# Calculated minimum direct gap and mean nearest-neighbour distance of crystals of two elements

In the table that follows, 15 crystals of two elements are listed together with their minimum direct gap and mean nearest-neighbour distance, as calculated with vdW-DF-C09 in SIESTA. The mean atomic mass is included for comparison. It is obtained from the formula rather than from the calculations.

\begin{tabular}{lrrr}
\hline
crystal & mean atomic mass (u) & minimum direct gap (eV) & mean nearest-neighbour distance (Å) \\
\hline
PbO (P4/nmm) & 111.6 & 1.90 & 2.3556 \\
Al2O3 (P3\_121) & 20.4 & 3.31 & 1.7484 \\
CdCl2 (R-3m) & 61.1 & 3.62 & 2.6415 \\
Al2O3 (R-3c) & 20.4 & 5.86 & 1.8699 \\
In2O3 (P-3m1) & 55.5 & 0.56 & 2.1750 \\
MoS2 (P6\_3/mmc) & 53.4 & 1.72 & 2.4080 \\
MoTe2 (P6\_3/mmc) & 117.0 & 1.02 & 2.7415 \\
CsCl (rock salt) & 84.2 & 5.09 & 3.4188 \\
SnS (Cmcm) & 75.4 & 0.46 & 2.6370 \\
ZnO (P4\_2/mnm) & 40.7 & 0.93 & 1.9349 \\
GaCl (R-3m) & 52.6 & 2.06 & 2.6471 \\
SnO2 (I4\_1/amd) & 50.2 & 1.19 & 2.0976 \\
InP (zinc blende) & 72.9 & 0.51 & 2.5645 \\
MgO (NiAs type) & 20.2 & 4.13 & 2.1335 \\
TiO2 (P2\_1/c) & 26.6 & 2.21 & 1.9208 \\
\hline
\end{tabular}

In general, a larger mean nearest-neighbour distance is accompanied by a higher mean atomic mass, although the relation is not strict. Comparison of GaCl with PbO shows a departure from this pattern. The mean nearest-neighbour distance of GaCl is larger (2.6471 Å compared with 2.3556 Å), whereas its mean atomic mass is lower (52.6 u compared with 111.6 u).